The following volume per atom, density, effective hole mass and band gap of 12 crystals that contain tin come from calculations I ran in the unnamed code with r2SCAN.

```
crystal              volume per atom (Å³)  density (g/cm³)  hole mass (mₑ)  band gap (eV)
Si13Sn (R3)                          21.0             2.73            0.22           0.77
Si9GeSn2 (Fmm2)                      23.7             3.28            0.24           0.37
Si2GeSnO8 (C2)                       15.1             3.44            3.43           4.15
ZnCdSn2As2P2 (P1)                    25.4             5.13            0.15           0.53
SiSnC2 (P3m1)                        13.1             5.41            0.50           1.98
Si2GeSnO8 (Imm2)                      9.2             5.62            1.35           3.55
Ti2Sn3O10 (P-42_1m)                  11.4             5.93            2.30           2.31
La2Sn2O7 (Fd-3m)                     14.0             6.75            1.04           3.52
Sn2Sb2O7 (Fd-3m)                     13.2             6.76            2.57           2.39
SnPb5O8 (P4_22_12)                   18.2             8.37            1.26           1.81
ZrHf2SnO8 (I-42m)                    11.3             8.53            1.60           4.44
Hf3SnPb2O9 (P-3m1)                   14.1             9.51            0.52           2.60
```

Where the band gap is larger, the effective hole mass tends to be larger too. Si2GeSnO8 (Imm2) goes against this. Its band gap is larger than that of Sn2Sb2O7 (3.55 eV against 2.39 eV), yet its effective hole mass is smaller (1.35 mₑ against 2.57 mₑ). The 8 crystals that contain oxygen have a mean band gap of 3.10 eV, against 0.91 eV for the others.